## Point defects in crystals that contain nitrogen: substitution energy and density of states near the Fermi level

Let's look at 8 point defects in crystals that contain nitrogen. We use Quantum ESPRESSO with PBE to calculate their substitution energy and density of states near the Fermi level, and the table sums them up.

| crystal | crystal structure | defect | substitution energy (eV) | DOS within 0.4 eV of the Fermi level (states/eV per atom) |
|---|---|---|---|---|
| Al3Ga3PN5 | P3m1 | Cd-doped, cell of 36 atoms | 1.20 | 0.034 |
| Hf5C2N3 | C2/m | O-doped, cell of 30 atoms | -1.34 | 0.234 |
| TiSiN2 | R-3m | Mo-doped, cell of 28 atoms | 2.33 | 0.255 |
| ZrHfN2 | P-6m2 | O-doped, cell of 36 atoms | -1.53 | 0.265 |
| Zr5C2N3 | R-3m | S-doped, cell of 40 atoms | 0.26 | 0.293 |
| ZrHf3N4 | Pm-3m | Mo-doped, cell of 32 atoms | 2.96 | 0.318 |
| Ti4CN3 | P4/mmm | B-doped, cell of 32 atoms | 2.46 | 0.337 |
| Ti2CN | R-3m | Mn-doped, cell of 28 atoms | 3.03 | 0.352 |

Density of states near the Fermi level and substitution energy tend to move together here: a higher density of states near the Fermi level usually comes with a higher substitution energy. Take O-doped ZrHfN2 and Cd-doped Al3Ga3PN5. The density of states near the Fermi level of O-doped ZrHfN2 is higher, 0.265 states/eV per atom against 0.034 states/eV per atom, but its substitution energy, -1.53 eV, is lower than that of Cd-doped Al3Ga3PN5, 1.20 eV. All defects here carry no charge. Their energies refer to atoms exchanged with the pure elements.